**A table of crystals with the wurtzite structure with their lattice parameter c and formation energy**

Here we collect 10 crystals with the wurtzite structure together with their lattice parameter c and formation energy. Every value was calculated with r2SCAN, using the unnamed code.

```
crystal  c (Å)  formation energy (eV/atom)
PaN       6.54                      −1.276
InP       6.84                      −0.372
GeC       5.30                       0.317
HgTe      7.62                      −0.192
CuO       5.34                      −0.519
ZnSe      6.57                      −0.842
CdO       5.62                      −1.177
SiC       5.05                      −0.352
WAs       8.68                       0.497
SnC       5.84                       0.693
```

Of all the crystals in the table, SnC has the highest formation energy, 0.693 eV/atom, and PaN the lowest, −1.276 eV/atom. Knowing the lattice parameter c of a crystal in this table tells us little about its formation energy.

GeC and CuO have nearly the same lattice parameter c, 5.30 Å and 5.34 Å, but clearly different formation energies: 0.317 eV/atom and −0.519 eV/atom. Along SiC −0.352 eV/atom, GeC 0.317 eV/atom, SnC 0.693 eV/atom, where a single element moves down its group, the formation energy increases steadily. Of the crystals in the table, 3 contain carbon. Their mean formation energy is 0.219 eV/atom, while that of the others is −0.554 eV/atom.